We calculated the lattice parameter a and maximum zone-centre phonon frequency without LO shift of 10 crystals with the rock-salt structure using vdW-DF-cx as implemented in SIESTA, and the results are collected in the following table. The column of mean atomic masses is derived from the formulas and is not a result of the calculations.

\begin{tabular}{lrrr}
\hline
crystal & a (Å) & mean atomic mass (u) & max. phonon at Γ, no LO shift (cm⁻¹) \\
\hline
NaF & 4.71 & 20.99 & 237 \\
TiC & 4.31 & 29.94 & 538 \\
TiN & 4.23 & 30.94 & 545 \\
VC & 4.14 & 31.48 & 569 \\
RbH & 6.00 & 43.24 & 430 \\
NbC & 4.47 & 52.46 & 545 \\
ZrN & 4.57 & 52.62 & 497 \\
RbBr & 6.90 & 82.69 & 92 \\
HfN & 4.52 & 96.25 & 510 \\
LaAs & 6.15 & 106.92 & 126 \\
\hline
\end{tabular}

- The maximum zone-centre phonon frequency without LO shift is highest for VC (569 cm⁻¹) and lowest for RbBr (92 cm⁻¹).
- A smaller lattice parameter a is mostly found in crystals whose maximum zone-centre phonon frequency without LO shift is higher.
- For RbH and NaF the tendency does not hold. With 430 cm⁻¹, the maximum zone-centre phonon frequency without LO shift of RbH is higher than the 237 cm⁻¹ of NaF, yet its lattice parameter a, 6.00 Å, is larger than 4.71 Å.
- The 3 crystals that contain carbon have a mean maximum zone-centre phonon frequency without LO shift of 551 cm⁻¹, while the remaining ones average 348 cm⁻¹.
- The series TiN 545 cm⁻¹, ZrN 497 cm⁻¹, HfN 510 cm⁻¹ shows a maximum zone-centre phonon frequency without LO shift that rises at some steps down the group and falls at others.